Here we compare 9 crystals of two elements by their volume per atom, Drude plasma energy and product of resistivity and mean free path. Every value comes from an RPBE calculation in VASP.

```json
[
  {"crystal": "ZrC (rock salt)", "volume per atom (Å³)": 13.3, "Drude plasma energy (eV)": 3.1, "resistivity × mean free path (×10⁻¹⁶ Ω m²)": 32.4},
  {"crystal": "HfC (rock salt)", "volume per atom (Å³)": 12.7, "Drude plasma energy (eV)": 3.6, "resistivity × mean free path (×10⁻¹⁶ Ω m²)": 27.3},
  {"crystal": "ZrB2 (P6/mmm)", "volume per atom (Å³)": 10.4, "Drude plasma energy (eV)": 4.4, "resistivity × mean free path (×10⁻¹⁶ Ω m²)": 23.0},
  {"crystal": "TiB2 (P6/mmm)", "volume per atom (Å³)": 8.7, "Drude plasma energy (eV)": 3.6, "resistivity × mean free path (×10⁻¹⁶ Ω m²)": 22.4},
  {"crystal": "AlCo (CsCl type)", "volume per atom (Å³)": 11.8, "Drude plasma energy (eV)": 3.9, "resistivity × mean free path (×10⁻¹⁶ Ω m²)": 17.5},
  {"crystal": "TiRu (CsCl type)", "volume per atom (Å³)": 14.9, "Drude plasma energy (eV)": 4.6, "resistivity × mean free path (×10⁻¹⁶ Ω m²)": 16.3},
  {"crystal": "ReO3 (ReO3 type)", "volume per atom (Å³)": 13.9, "Drude plasma energy (eV)": 5.6, "resistivity × mean free path (×10⁻¹⁶ Ω m²)": 13.3},
  {"crystal": "CoSi2 (fluorite)", "volume per atom (Å³)": 13.0, "Drude plasma energy (eV)": 6.3, "resistivity × mean free path (×10⁻¹⁶ Ω m²)": 9.4},
  {"crystal": "NbC (rock salt)", "volume per atom (Å³)": 11.4, "Drude plasma energy (eV)": 7.4, "resistivity × mean free path (×10⁻¹⁶ Ω m²)": 7.3}
]
```

The volumes per atom scatter without a clear trend when we order the crystals by Drude plasma energy. TiRu has the largest volume per atom in the table, 14.9 Å³, while TiB2 has the smallest, 8.7 Å³.